**Results for crystals of space group C2/m: shear modulus, volume per atom, minimum optical phonon frequency and maximum zone-centre phonon frequency without LO shift**

The table below lists the shear modulus, volume per atom, minimum optical phonon frequency and maximum zone-centre phonon frequency without LO shift of 14 crystals of space group C2/m. I calculated all values with LDA in the unnamed code.

```
crystal      shear modulus (GPa)  volume per atom (Å³)  min. optical phonon at Γ (cm⁻¹)  max. phonon at Γ, no LO shift (cm⁻¹)
HfSiGe2O8                    138                   9.5                            -42.0                                 843.9
SiGe2SnO8                    140                   9.4                            158.1                                 839.3
WSiGe2O8                     154                   9.3                            150.9                                 813.7
Ca2HfSnO6                     90                  12.3                             44.1                                 788.0
HfSnPb2O6                     77                  13.2                            -32.4                                 779.9
Ga3InCu4O8                    57                  11.2                             48.4                                 764.0
HfCd2SnO6                     60                  12.0                             27.2                                 763.8
Ti6C5N                       215                   9.6                            261.3                                 746.0
Ta2Nb4C3                      95                  13.5                            113.7                                 659.4
Ti2NbN3                      194                   9.5                            108.7                                 628.0
TiNbN2                       180                   9.7                             67.2                                 616.7
Co3Ni2Si10                    85                  12.3                            131.1                                 418.9
TiTaAl2                       73                  15.6                             97.5                                 337.7
Cu3Au4PdSn4                   35                  17.4                             17.9                                 201.5
```

Crystals with a larger volume per atom mostly have a lower shear modulus. I note an exception in Ta2Nb4C3 and Ga3InCu4O8: Ta2Nb4C3 has the larger volume per atom (13.5 Å³, against 11.2 Å³ for Ga3InCu4O8), while its shear modulus of 95 GPa is higher than the 57 GPa of Ga3InCu4O8. In this table Ti6C5N has the highest shear modulus, 215 GPa, and Cu3Au4PdSn4 the lowest, 35 GPa. Although HfSiGe2O8 and Ti6C5N have nearly equal volumes per atom, 9.5 Å³ and 9.6 Å³, their shear moduli of 138 GPa and 215 GPa are clearly different. Split into two groups, the table gives a mean shear modulus of 196 GPa for the 3 crystals that contain nitrogen and 91 GPa for all others. The phonon frequencies in the table include a negative value. By convention this denotes an imaginary frequency, and an imaginary frequency shows that the structure is not stable as given.